# Density of states near the Fermi level and distance to the site's neighbours of point defects in crystals that contain yttrium: calculated values

This table contains 14 point defects in crystals that contain yttrium. Their density of states near the Fermi level and distance to the site's neighbours were computed in VASP with PBEsol.

```
crystal,crystal structure,defect,DOS within 0.4 eV of the Fermi level (states/eV per atom),mean distance to neighbours (Å)
YZn,CsCl type,"Ga-doped, cell of 32 atoms",0.89,3.0479
YNi5,P6/mmm,3.33% Fe,1.09,2.3955
YHfC4,Pmmm,16.7% Ca,0.21,2.7877
YRu3B2,P6/mmm,"Ti-doped, cell of 36 atoms",0.64,3.1294
YMg2B6,Cmmm,"Lu-doped, cell of 36 atoms",0.20,2.5655
YAl3,Cu3Au type,"Pb-doped, cell of 32 atoms",0.33,3.0857
YS,rock salt,"Te-doped, cell of 32 atoms",0.45,2.9217
YTaSi2,Pmc2_1,25% Hf,0.35,2.8101
YB6,Pm-3m,16.7% C,0.24,1.6333
YTiSi,P4/nmm,12.5% V,1.06,2.6982
YAlNi,P-62m,"Li-doped, cell of 27 atoms",0.74,2.8789
YAgGe,P-62m,"Ga-doped, cell of 27 atoms",0.25,2.8727
YAlIr,Imma,25% Zn,0.61,2.6659
YCl,–,"12.5% S, sheet",1.11,2.5894
```

The distance to the site's neighbours does not follow the density of states near the Fermi level in any clear way here. Of all entries, YCl with 12.5% S has the highest density of states near the Fermi level, at 1.11 states/eV per atom, while Lu-doped YMg2B6 has the lowest, at 0.20 states/eV per atom.